### Table of elastic constant C44, lattice thermal conductivity at 300 K, lattice parameter a and Debye temperature for crystals of space group I-42m that contain selenium

I calculated the elastic constant C44, lattice thermal conductivity at 300 K, lattice parameter a and Debye temperature for 8 crystals of space group I-42m that contain selenium with PET-OMAD-S, using UPET, and list the results below.

| crystal | C44 (GPa) | lattice thermal conductivity at 300 K (W/(m K)) | a (Å) | elastic Debye temperature (K) |
|---|---|---|---|---|
| CdAg2GeSe4 | 20 | 1 | 5.8642 | 180 |
| GaCd2AgSe4 | 24 | 3 | 6.0053 | 196 |
| Mg2AlAgSe4 | 20 | 3 | 5.9327 | 225 |
| AlAgHg2Se4 | 22 | 1 | 6.0173 | 174 |
| InCd2AgSe4 | 22 | 3 | 6.0828 | 180 |
| Zn2AlAgSe4 | 32 | 4 | 5.7553 | 250 |
| AlCd2AgSe4 | 23 | 3 | 5.9985 | 200 |
| TlCd2AgSe4 | 23 | 4 | 6.1103 | 173 |

Where the lattice thermal conductivity at 300 K is higher, the elastic constant C44 tends to be higher too. Mg2AlAgSe4 goes against this. Its lattice thermal conductivity at 300 K is higher than that of AlAgHg2Se4 (3 W/(m K) against 1 W/(m K)), yet its elastic constant C44 is lower (20 GPa against 22 GPa). I find no consistent direction in elastic constant C44 as one element moves down its group: AlCd2AgSe4 23 GPa, GaCd2AgSe4 24 GPa, InCd2AgSe4 22 GPa, TlCd2AgSe4 23 GPa.